The rows hold 9 crystals of space group P3m1. Their band gaps are calculated values, obtained with PBE in Quantum ESPRESSO. Before these calculations, each structure was relaxed with PBEsol. Mean atomic masses follow from the formulas. They are not results of the calculations.

```
crystal     band gap (eV)  mean atomic mass (u)
In4SbAs3             0.00                 100.7
InNi3AuBi            0.00                 116.1
Co2NiRu              0.00                  69.4
AlIn7Sb5P3           0.00                  95.8
AlIn3N4              0.26                  53.4
AlGa2As3             0.78                  65.2
SiC7                 0.98                  14.0
ScBN2                2.00                  20.9
AlGa4BN6             2.48                  33.4
```

Averaged over the 3 crystals that contain nitrogen, the band gap is 1.58 eV. Over all other crystals it is 0.29 eV. Sort the rows by mean atomic mass, and the band gap mostly falls. AlGa4BN6 and SiC7 go against this. AlGa4BN6 has the higher mean atomic mass (33.4 u against 14.0 u) but the larger band gap (2.48 eV against 0.98 eV). These calculations do not show whether all of these crystals can be made. Some exist only on paper.